### Computed outward shift of the neighbours and maximum shift of a host atom for point defects in crystals that contain lanthanum

The outward shift of the neighbours and maximum shift of a host atom in this table came from SevenNet-0 calculations run in SevenNet, one for each of the 14 point defects in crystals that contain lanthanum.

```
crystal,crystal structure,defect,mean outward shift of neighbours (Å),max. shift of a host atom (Å)
LaYO3,P3m1,"La vacancy, cell of 29 atoms",0.3,0.748
LaZnPO,Pmmn,"P vacancy, +0.5% biaxial strain in the (100) plane, cell of 31 atoms",-0.3,0.266
LaCuTeO,P4/nmm,"Cu vacancy, cell of 31 atoms",0.0,0.056
LaGaO3,Imma,"La vacancy, cell of 29 atoms",0.3,0.324
LaH2F,P6/mmm,"La vacancy, cell of 31 atoms",0.4,0.422
LaAlSi,I4_1md,"La vacancy, cell of 29 atoms",0.0,0.071
LaYTa2O8,P2,"Y-on-Ta antisite (site 2 of 2), cell of 24 atoms",0.2,0.329
LaIn3,Cu3Au type,"La vacancy, cell of 31 atoms",-0.1,0.108
NaLaSeO,R3m,"Se vacancy, cell of 27 atoms",0.0,0.183
LaYAl2O6,R32,"O vacancy (5-fold site), cell of 39 atoms",0.0,0.357
LaBi2IO4,P4/mmm,"I-on-Bi antisite, cell of 32 atoms",0.1,0.096
La2BiTe,I4_1/amd,"Bi-on-Te antisite, cell of 32 atoms",0.0,0.012
La2O3,P-3m1,"La vacancy, cell of 29 atoms",0.4,0.968
LaPd5,P6/mmm,"La-on-Pd antisite (6-fold site), cell of 36 atoms",0.1,0.378
```

The largest maximum shift of a host atom in the table belonged to the La vacancy in La2O3 (0.968 Å), and the smallest maximum shift of a host atom belonged to the Bi-on-Te antisite in La2BiTe (0.012 Å). When we lined up maximum shift of a host atom against outward shift of the neighbours, the crystals with a larger maximum shift of a host atom mostly had a larger outward shift of the neighbours too, though not in every case.

An exception we marked was the P vacancy in LaZnPO. Its maximum shift of a host atom of 0.266 Å was larger than the 0.056 Å of the Cu vacancy in LaCuTeO, but its outward shift of the neighbours of -0.3 Å came out smaller than the 0.0 Å of the Cu vacancy in LaCuTeO. The O vacancy in LaYAl2O6 and the I-on-Bi antisite in LaBi2IO4 broke the pattern too: the O vacancy in LaYAl2O6 had the larger maximum shift of a host atom, 0.357 Å against 0.096 Å, yet its outward shift of the neighbours was smaller, 0.0 Å against 0.1 Å.